# Calculated surface energy and minimum direct gap of films that contain indium

Below are the surface energy and minimum direct gap of 13 films that contain indium. These were computed, not measured. We used r2SCAN as run in the unnamed code.

```
crystal          crystal structure    film  surface energy (J/m²)  minimum direct gap (eV)
AlGaInP3(010)                 Imm2   5.9 Å                    0.9                    1.026
In2AsP(110)                  I-42d  17.2 Å                    0.7                    1.020
AlIn4Sb5(010)                   Cm   6.9 Å                    0.5                    0.701
Al2In2PN3(010)                  Cm   8.8 Å                    1.0                    1.220
InN(11-20)                wurtzite   9.0 Å                    1.5                    0.621
Sc4InN5(110)                I4/mmm   9.1 Å                    1.2                    1.249
InCdSbS(11-20)                 R3m   6.6 Å                    0.4                    1.479
AlInP2(11-20)                 P3m1   6.0 Å                    0.8                    1.636
AlInBiAs(11-20)                R3m  11.2 Å                    0.5                    0.710
YScInN3(110)                  I4mm   4.7 Å                    1.0                    0.924
GaIn3Te4(100)                I-42m   4.1 Å                    0.2                    0.891
LaInCu2O4(010)                C2/m   3.6 Å                    0.7                    2.040
GaInAg2Se4(100)                I-4  15.0 Å                    0.6                    0.810
```

Minimum direct gap and surface energy showed no clear relation in this table. The surface energy ranged from 0.2 J/m² for GaIn3Te4(100) to 1.5 J/m² for InN(11-20).